For each of 15 point defects in crystals that contain tin, the outward shift of the neighbours, maximum shift of a host atom and defect formation energy were calculated with PBEsol, using VASP, and are entered in the table.

```
crystal,crystal structure,defect,mean outward shift of neighbours (Å),max. shift of a host atom (Å),defect formation energy (eV)
TiNiSn,half-Heusler,"Sn vacancy, cell of 23 atoms",-0.01,0.02,4.87
Cd2SnO4,Pbam,"O vacancy (4-fold site), cell of 27 atoms",-0.03,0.13,3.78
TiCo2Sn,Heusler,"Sn-on-Co antisite, cell of 32 atoms",0.14,0.16,3.56
Si2GeSnO8,Pm,"Ge-on-Si antisite (site 2 of 2), cell of 48 atoms",0.08,0.09,2.85
SiSn,P3m1,"Sn vacancy (site 1 of 3), cell of 23 atoms",-0.78,2.56,2.22
Na4SnO3,Cc,"Na vacancy (site 4 of 4), cell of 31 atoms",0.26,0.31,2.08
SnPbSeS,R3m,"S-on-Sn antisite, cell of 28 atoms",0.21,0.72,2.04
Sn3Se4S2,–,"Se-on-Sn antisite (next to 4 S and 2 Se), sheet, cell of 27 atoms",-0.04,0.05,1.84
Si7GeSn2,Imm2,"Si vacancy (site 4 of 7), cell of 29 atoms",-0.59,2.29,1.68
Hf2TiSnO8,Immm,"Ti-on-Hf antisite, cell of 24 atoms",-0.07,0.10,1.64
Si10GeSn,Cm,"Si vacancy (site 2 of 10), cell of 35 atoms",-0.41,1.81,1.45
CdSnSb2,R3m,"Cd-on-Sb antisite (next to 3 Cd and 1 Sn), cell of 28 atoms",0.00,0.53,0.87
SnTe2,Fd-3m,"Te vacancy, cell of 23 atoms",0.18,0.30,0.37
Si3Ge2SnC2,P3m1,"Ge-on-Sn antisite, cell of 32 atoms",-0.14,0.14,-0.14
SnPb3Te4,Pm-3m,"Pb-on-Sn antisite, cell of 32 atoms",0.04,0.04,-0.20
```

In this table the maximum shift of a host atom and the outward shift of the neighbours show no clear relation.

All defects here are neutral, and their energies are for exchange of atoms with the pure elements.